Crystals of space group P3m1: density, elastic constant C33 and elastic constant C44

MACE-MPA-0 calculations in MACE 0.3.16 gave the density, elastic constant C33 and elastic constant C44 listed here for 18 crystals of space group P3m1.

<table>
<tr><th>crystal</th><th>density (g/cm³)</th><th>C33 (GPa)</th><th>C44 (GPa)</th></tr>
<tr><td>NiRhRu2</td><td>11.3</td><td>422.3</td><td>108.66</td></tr>
<tr><td>HfTiVN3</td><td>8.8</td><td>404.4</td><td>140.63</td></tr>
<tr><td>AlB3As2N2</td><td>4.3</td><td>357.4</td><td>46.31</td></tr>
<tr><td>CoNiPd</td><td>9.8</td><td>351.6</td><td>82.42</td></tr>
<tr><td>Ti3Al2MoN2</td><td>5.1</td><td>343.6</td><td>120.89</td></tr>
<tr><td>CoCuRu</td><td>9.9</td><td>334.1</td><td>76.53</td></tr>
<tr><td>NiIrRuSi6</td><td>6.5</td><td>249.5</td><td>25.52</td></tr>
<tr><td>MnFe2NiGe2</td><td>8.4</td><td>229.4</td><td>43.06</td></tr>
<tr><td>GaCuPtAs</td><td>9.9</td><td>204.5</td><td>33.37</td></tr>
<tr><td>CdGeCO</td><td>5.8</td><td>199.7</td><td>24.11</td></tr>
<tr><td>LuBiO3</td><td>10.1</td><td>180.5</td><td>53.64</td></tr>
<tr><td>AlGa5As5P</td><td>4.7</td><td>153.8</td><td>28.64</td></tr>
<tr><td>AuPd2SnSb</td><td>10.6</td><td>139.1</td><td>3.05</td></tr>
<tr><td>GaCuSO</td><td>4.9</td><td>134.4</td><td>18.01</td></tr>
<tr><td>Si7Sn5</td><td>4.2</td><td>129.3</td><td>23.29</td></tr>
<tr><td>Zn5Hg3S8</td><td>5.4</td><td>117.4</td><td>21.10</td></tr>
<tr><td>YCuTeO</td><td>5.7</td><td>93.7</td><td>8.88</td></tr>
<tr><td>TiMnSbAs</td><td>6.6</td><td>90.6</td><td>83.78</td></tr>
</table>

NiRhRu2 has the highest elastic constant C33 in the table, 422.3 GPa, and TiMnSbAs the lowest, 90.6 GPa. The elastic constant C33 mostly rises with the elastic constant C44: a higher elastic constant C44 tends to come with a higher elastic constant C33. TiMnSbAs goes against this: its elastic constant C44 is higher than that of NiIrRuSi6 (83.78 GPa against 25.52 GPa), yet its elastic constant C33 is lower (90.6 GPa against 249.5 GPa). The 3 crystals that contain nitrogen have a mean elastic constant C33 of 368.5 GPa, the others one of 202.0 GPa.